## Band gaps of crystals of three elements

We calculate the band gaps of 13 crystals of three elements with PBE+U, running Elk, and collect the results in this table. Before these calculations, we relax all crystal structures with PBEsol. The mean atomic mass does not come from the calculations. It follows directly from the formula.

| crystal | structure | mean atomic mass (u) | band gap (eV) |
|---|---|---|---|
| HfPbO3 | cubic perovskite | 86.7 | 2.5 |
| MgZnO2 | R-3m | 30.4 | 3.1 |
| PbZrO3 | cubic perovskite | 69.3 | 2.4 |
| SrTiO3 | cubic perovskite | 36.7 | 2.3 |
| MgZnO2 | R3m | 30.4 | 2.2 |
| RbMgF3 | cubic perovskite | 33.4 | 7.3 |
| RbZnF3 | cubic perovskite | 41.6 | 4.8 |
| BaTiO3 | P4mm | 46.6 | 2.3 |
| SrTiO3 | P4mm | 36.7 | 2.3 |
| TiSiO4 | Cmmm | 23.3 | 1.5 |
| Zn3BeS4 | P3m1 | 41.7 | 3.1 |
| RbCdF3 | cubic perovskite | 51.0 | 3.2 |
| SrSnO3 | cubic perovskite | 50.9 | 1.4 |

At 7.3 eV, the band gap of RbMgF3 is the largest in the table. SrSnO3 sits at the other end with 1.4 eV. The mean atomic mass varies without any clear dependence on the band gap. The 3 crystals that contain fluorine have a mean band gap of 5.1 eV. The others average 2.3 eV.